### Crystals that contain mercury, maximum zone-centre phonon frequency without LO shift and density from calculation

We report calculated maximum zone-centre phonon frequency without LO shift and density for 10 crystals that contain mercury. Calculations used r2SCAN+rVV10 in the unnamed code. The mean atomic mass column is obtained from composition alone, not from the calculations.

```
crystal     structure  max. phonon at Γ, no LO shift (cm⁻¹)  mean atomic mass (u)  density (g/cm³)
HgSO4           F-43m                                1130.0                  49.4             3.31
CdHgS2           P3m1                                 295.9                  94.3             6.18
Ba4CdHgSn2       R-3m                                  98.3                 137.5             6.19
HgPbI4           R-3m                                 131.3                 152.6             6.48
HgGeS            P3m1                                 378.4                 101.8             6.76
Be3HgO4         I-42m                                 705.6                  36.5             6.79
ZnHg2SeS2        P3m1                                 297.5                 101.6             6.90
Hg2TeSe           R3m                                 163.7                 151.9             7.92
HgS         rock salt                                 138.7                 116.3             9.37
HgPb3O4        P4/mmm                                 390.2                 110.8            10.90
```

The data show a general trend of mean atomic mass falling with increasing maximum zone-centre phonon frequency without LO shift. HgPb3O4 deviates from this trend: its maximum zone-centre phonon frequency without LO shift (390.2 cm⁻¹) exceeds that of CdHgS2 (295.9 cm⁻¹), yet its mean atomic mass (110.8 u) is higher than that of CdHgS2 (94.3 u).